# Debye temperature, mean nearest-neighbour distance and longitudinal speed of sound of crystals of space group P4/mmm that contain germanium

Here are 6 crystals of space group P4/mmm that contain germanium with their Debye temperature, mean nearest-neighbour distance and longitudinal speed of sound. Every value comes from a PET-MAD-S 1.6 calculation in UPET.

```
crystal     elastic Debye temperature (K)  mean nearest-neighbour distance (Å)  longitudinal speed of sound (km/s)
CuGePF                              391.8                                2.196                               5.328
Cs2GeSnI6                           134.6                                3.247                               2.555
Mg4SiGe                             509.3                                2.745                               6.869
GeSnSeS                             270.3                                2.865                               4.190
Cs2GeSnCl6                          200.1                                2.893                               3.530
Cs2GeSnBr6                          164.3                                3.032                               2.981
```

Cs2GeSnI6 has the largest mean nearest-neighbour distance in the table, 3.247 Å, while CuGePF has the smallest, 2.196 Å. Crystals with a higher longitudinal speed of sound tend to have a smaller mean nearest-neighbour distance, though not in every case.

The trend fails for Mg4SiGe and CuGePF. Mg4SiGe leads in longitudinal speed of sound, 6.869 km/s to 5.328 km/s, and yet its mean nearest-neighbour distance of 2.745 Å is larger than the 2.196 Å of CuGePF. Down one group, Cs2GeSnCl6 2.893 Å, Cs2GeSnBr6 3.032 Å, Cs2GeSnI6 3.247 Å, the mean nearest-neighbour distance increases each time.